# Table of mean nearest-neighbour distances for crystals that contain zirconium

For 12 crystals that contain zirconium the mean nearest-neighbour distances were computed with PBE, using VASP 6.6.1, and the results are listed below. The mean atomic mass in the table is not a calculated result. It follows directly from the formula.

| crystal | structure | mean nearest-neighbour distance (Å) | mean atomic mass (u) |
|---|---|---|---|
| SrZrAg2Te4 | Cmm2 | 2.841 | 113.12 |
| Zr3VC2N2 | R-3m | 2.235 | 47.08 |
| ZrPtSi2 | Pmma | 2.574 | 85.62 |
| Zr2TiN3 | P2/m | 2.211 | 45.39 |
| Zr6FeTe2 | P-62m | 2.814 | 95.38 |
| ZrHfN2 | R-3m | 2.267 | 74.43 |
| Zr2HfN2 | P2/m | 2.272 | 77.79 |
| ZrRu3B2 | P6/mmm | 2.295 | 69.34 |
| Zr2HfS6 | I4/mmm | 2.701 | 61.48 |
| ZrZn4SiGeSnN8 | P1 | 1.910 | 42.76 |
| Zr3Hf2Se10 | I4/mmm | 2.845 | 94.69 |
| SrZr2PbO6 | I4mm | 2.165 | 57.33 |

Of all the entries, Zr3Hf2Se10 comes out with the largest mean nearest-neighbour distance (2.845 Å) and ZrZn4SiGeSnN8 with the smallest (1.910 Å). In most cases, a crystal whose mean nearest-neighbour distance is larger also has a mean atomic mass that is higher.

Zr2HfS6 goes against this. Its mean nearest-neighbour distance is larger than that of Zr2HfN2 (2.701 Å against 2.272 Å), yet its mean atomic mass is lower (61.48 u against 77.79 u). Zr3VC2N2 and Zr2HfN2 almost match in mean nearest-neighbour distance (2.235 Å, 2.272 Å), and still the mean atomic mass separates them clearly (47.08 u, 77.79 u).